### Crystals that contain aluminium: density, formation energy and mean nearest-neighbour distance

Here are 14 crystals that contain aluminium, with their density, formation energy and mean nearest-neighbour distance as calculated with PBE using Quantum ESPRESSO. Of all the numbers in the table, only the mean atomic mass is fixed by the formula instead of calculated.

\begin{tabular}{lrrrrr}
\hline
crystal & structure & density (g/cm³) & formation energy (eV/atom) & mean atomic mass (u) & mean nearest-neighbour distance (Å) \\
\hline
AlGa6Sb7 & R3 & 5.13 & -0.165 & 93 & 2.69 \\
AlIn5As6 & P3m1 & 5.09 & -0.267 & 88 & 2.62 \\
Al2NiPt & Pmn2\_1 & 9.10 & -0.746 & 77 & 2.51 \\
AlRh & CsCl type & 7.97 & -1.076 & 65 & 2.60 \\
LiAlAg2 & Pm-3m & 6.50 & -0.200 & 62 & 2.74 \\
Zr4AlGaC2 & P-6m2 & 5.84 & -0.753 & 61 & 2.48 \\
TiNbAl4Ru2 & P-4m2 & 6.23 & -0.444 & 56 & 2.71 \\
TaAl5 & R-3c & 5.35 & -0.195 & 53 & 2.75 \\
TiNbAl4CuRu & P-4m2 & 5.65 & -0.307 & 52 & 2.73 \\
AlNi4Si & P-6m2 & 7.08 & -0.478 & 48 & 2.35 \\
Al4Ni3 & C2/m & 4.65 & -0.388 & 41 & 2.42 \\
Al4Cu & R-3m & 3.70 & -0.053 & 34 & 2.70 \\
AlFeF5 & Immm & 3.44 & -2.818 & 25 & 1.84 \\
Li2AlGaO4 & C2/m & 4.17 & -2.314 & 22 & 1.99 \\
\hline
\end{tabular}

Al4Cu tops the list for formation energy with -0.053 eV/atom, while AlFeF5 comes last with -2.818 eV/atom. Where the mean nearest-neighbour distance is larger, the formation energy is mostly higher too. Not every pair fits. With a mean nearest-neighbour distance of 2.60 Å, AlRh is ahead of AlNi4Si at 2.35 Å, but its formation energy of -1.076 eV/atom is lower than the -0.478 eV/atom of AlNi4Si.